Calculated gap between filled and empty levels and maximum atomic spin moment for point defects in crystals that contain magnesium

This entry gives gap between filled and empty levels and maximum atomic spin moment for 6 point defects in crystals that contain magnesium. The values come from TPSS calculations in VASP. Geometries were not relaxed here. They were taken from a relaxation with PBE.

```
crystal,crystal structure,defect,gap between filled and empty levels (eV),max. spin moment of an atom (μB)
CsMgCl3,P6_3/mmc,"Cs interstitial, cell of 31 atoms",0.643,0.1
MgSiN2,Pna2_1,12.5% O,0.243,0.2
CaMg2S3O12,P6_3/m,"Li-doped, cell of 36 atoms",0.000,0.1
MgCO3,R-3c,"Li interstitial, cell of 41 atoms",1.582,0.4
MgZn2CdO4,Pm,25% Cu,0.000,0.6
MgZnF4,Cmmm,"Mg vacancy, −2% biaxial strain in the (001) plane, cell of 23 atoms",0.000,0.3
```

There is no clear link between maximum atomic spin moment and gap between filled and empty levels here.